Calculated gap between filled and empty levels and defect formation energy of point defects in crystals that contain tin

The table below lists the gap between filled and empty levels and defect formation energy of 12 point defects in crystals that contain tin. I calculated all values with PBE in CP2K.

```
crystal,crystal structure,defect,gap between filled and empty levels (eV),defect formation energy (eV)
Si3Ge3SnC,R3m,"Cu interstitial, cell of 33 atoms",0.000,0.38
SiGeSn2,R3m,"Si-on-Ge antisite, cell of 28 atoms",0.000,0.25
GeSnO4,P2_1/c,"Li interstitial, cell of 37 atoms",0.000,-1.24
Si7Sn5,P3m1,"Sn vacancy (site 5 of 5), cell of 35 atoms",0.000,2.88
CdSnCl6,–,"Sn vacancy, sheet, cell of 31 atoms",0.000,8.05
Si3Ge4Sn,Pmm2,"Ge vacancy (next to 2 Si and 2 Sn), cell of 31 atoms",0.000,1.89
Rb2SnO2,P2_12_12_1,"Rb vacancy (4-fold site), cell of 39 atoms",0.000,2.17
Si6Ge7Sn,R3m,"Ge interstitial, cell of 43 atoms",0.000,2.71
Si2Sn,C2/m,"Cu interstitial, cell of 37 atoms",0.000,1.46
Al2SnPbO6,R3,"Sn vacancy, cell of 39 atoms",0.185,4.50
GeSn3O8,C2/m,"Ge-on-Sn antisite (site 1 of 2), cell of 36 atoms",0.336,-0.15
Zr2HfSnS8,C2/m,"S vacancy (next to 1 Hf, 1 Sn and 1 Zr), cell of 23 atoms",0.000,1.11
```

Of all entries, the Sn vacancy in CdSnCl6 has the highest defect formation energy, at 8.05 eV, and the Li interstitial in GeSnO4 the lowest, at −1.24 eV. In this table, defect formation energy and gap between filled and empty levels are not related in any clear way. A mean defect formation energy of 0.64 eV holds for the 6 crystals that contain germanium, and one of 3.36 eV for all others.

Each defect is neutral, and its energy counts atoms as exchanged with the pure elements.